Below, 12 crystals of space group I4/mmm are listed together with their volume per atom, formation energy and density of states near the Fermi level, which were obtained from PBEsol calculations in VASP 6.6.1.

\begin{tabular}{lrrr}
\hline
crystal & volume per atom (Å³) & formation energy (eV/atom) & DOS within 0.2 eV of the Fermi level (states/eV per atom) \\
\hline
Zr2TiN2O & 11.12 & -2.11 & 0.495 \\
Mg3Sn2As2O2 & 17.58 & -0.94 & 0.055 \\
SrNi2As2 & 17.20 & -0.71 & 0.534 \\
DyMn2Si2 & 15.07 & -0.65 & 1.688 \\
HfAu2 & 17.86 & -0.63 & 0.478 \\
KNi2Se2 & 19.27 & -0.54 & 1.070 \\
LuFe2B2C & 10.46 & -0.40 & 0.456 \\
Zn2Cu3S5 & 14.65 & -0.29 & 0.451 \\
TiGa5Fe2 & 13.60 & -0.27 & 0.891 \\
Ga4Ni & 16.44 & -0.18 & 0.415 \\
Al3W2 & 15.23 & 0.09 & 0.486 \\
Ni2Cu2Ru & 11.46 & 0.18 & 1.331 \\
\hline
\end{tabular}

In this set, the formation energy and the volume per atom appear to be unrelated. The volume per atom ranges from 10.46 Å³ for LuFe2B2C to 19.27 Å³ for KNi2Se2.